Values of mean nearest-neighbour distance and Young's modulus for crystals that contain silicon

Below are 18 crystals that contain silicon with their mean nearest-neighbour distance and Young's modulus. The values come from calculations with PET-OMAD-S, run in UPET 0.3.1. The mean atomic mass was not calculated with the other values. It is taken from the formula.

| crystal | structure | mean nearest-neighbour distance (Å) | mean atomic mass (u) | Young's modulus (GPa) |
|---|---|---|---|---|
| Si7C | Pm | 2.13 | 26.08 | 148.90 |
| Si3SnO8 | Immm | 1.80 | 27.58 | 372.65 |
| Si4GeSnN8 | Pm | 1.77 | 29.70 | 205.24 |
| Zr3Si3N8 | P31c | 1.82 | 33.57 | 104.31 |
| Ga2CuSiN4 | P-6m2 | 1.89 | 35.89 | 183.76 |
| MoSiC2 | Ima2 | 1.92 | 37.01 | 203.06 |
| SiGe2PbO8 | Cmm2 | 1.86 | 42.38 | 270.35 |
| Si4Ge3SnC2 | Imm2 | 2.09 | 47.30 | 135.82 |
| SrSi2 | P4_132 | 2.66 | 47.93 | 78.85 |
| Ti2GaSi | P6_3/mmc | 2.53 | 48.39 | 60.76 |
| Ti2SiGe | Pmmm | 2.62 | 49.11 | 102.73 |
| NaInSi | P4/nmm | 2.87 | 55.30 | 35.71 |
| HfNb2Si6 | C222 | 2.59 | 59.20 | 266.19 |
| ZrSi2Ge3 | Cm | 2.44 | 60.88 | 78.21 |
| HgSiN2 | R3m | 1.85 | 64.17 | 153.51 |
| TiTaSiGe | Pmm2 | 2.61 | 82.38 | 174.48 |
| La2SiGe | Amm2 | 2.85 | 94.63 | 60.24 |
| PtSi | Pnma | 2.42 | 111.58 | 177.75 |

Si3SnO8 has the highest Young's modulus in the table, 372.65 GPa. NaInSi has the lowest Young's modulus, 35.71 GPa. Most pairs of crystals follow one pattern. The one with the larger mean nearest-neighbour distance has the lower Young's modulus. Not every pair fits. For HfNb2Si6 the mean nearest-neighbour distance is 2.59 Å, for Zr3Si3N8 it is 1.82 Å, so HfNb2Si6 has the larger mean nearest-neighbour distance. Its Young's modulus, 266.19 GPa, is still higher than that of Zr3Si3N8, 104.31 GPa.